**Calculated formation energy and volume per atom of crystals of space group R-3**

Calculations with MACE-MPA-0, performed in MACE, provide the formation energy and volume per atom of the 7 crystals of space group R-3 gathered in the following table. The mean atomic mass simply reflects the formula of each crystal and is not a calculated result.

| crystal | mean atomic mass (u) | formation energy (eV/atom) | volume per atom (Å³) |
|---|---|---|---|
| MnMo6Se8 | 84.2 | −0.46 | 20.33 |
| Sc2O3 | 27.6 | −3.61 | 12.65 |
| SrSnB2O6 | 32.4 | −2.58 | 12.35 |
| CaSnB2O6 | 27.6 | −2.58 | 11.40 |
| Li2IrReO6 | 48.8 | −1.63 | 10.30 |
| MgSnB2O6 | 26.1 | −2.47 | 9.91 |
| HfTeH2O6 | 40.4 | −1.68 | 9.42 |

The highest formation energy in the table belongs to MnMo6Se8 (−0.46 eV/atom), and the lowest to Sc2O3 (−3.61 eV/atom). A higher formation energy generally goes along with a higher mean atomic mass in this set. An example of an exception is provided by MgSnB2O6 and Sc2O3. The formation energy is higher for MgSnB2O6 (−2.47 eV/atom) than for Sc2O3 (−3.61 eV/atom), but the mean atomic mass is lower for MgSnB2O6, at 26.1 u against 27.6 u.